# Crystals that contain aluminium: density, minimum direct gap and effective electron mass

I run PBEsol calculations in VASP for 12 crystals that contain aluminium, and the table shows the resulting density, minimum direct gap and effective electron mass. This kind of calculation leaves open whether each of these crystals can be made, and a few of them exist only on paper.

| crystal | structure | density (g/cm³) | minimum direct gap (eV) | electron mass (mₑ) |
|---|---|---|---|---|
| AlInAs2 | F-43m | 4.757 | 0.6 | 0.05 |
| Al3Ga4SbAs6 | I-4m2 | 4.669 | 0.7 | 0.06 |
| La2TaAlO7 | Cmmm | 6.450 | 0.7 | 0.28 |
| Al4BiSb3 | Cm | 4.730 | 0.7 | 0.15 |
| AlBAs2 | I2_12_12_1 | 4.362 | 0.8 | 0.34 |
| AlIn3AsP3 | Aem2 | 4.540 | 0.8 | 0.07 |
| AlCd2AgS4 | I-42m | 4.465 | 1.3 | 0.16 |
| Al4As3P | Pmm2 | 3.388 | 1.3 | 0.30 |
| Sc6AlInN8 | P-42m | 3.918 | 2.2 | 0.38 |
| ScAl2Ga2N5 | R3m | 4.428 | 2.6 | 0.24 |
| HfAl2PbO6 | P4/mmm | 8.833 | 3.0 | 0.48 |
| TaNbAl2O8 | P2 | 6.282 | 3.6 | 1.60 |

The effective electron mass and the minimum direct gap mostly go together. A larger effective electron mass usually comes with a larger minimum direct gap. Compare AlBAs2 with ScAl2Ga2N5. The effective electron mass is 0.34 mₑ for AlBAs2 and 0.24 mₑ for ScAl2Ga2N5. The minimum direct gap is 0.8 eV and 2.6 eV. So AlBAs2 has the larger effective electron mass and yet the smaller minimum direct gap. AlInAs2 has the smallest minimum direct gap, 0.6 eV, and TaNbAl2O8 the largest, 3.6 eV. Of the crystals in the table, 3 contain oxygen. Their mean minimum direct gap is 2.4 eV, against 1.2 eV for the others.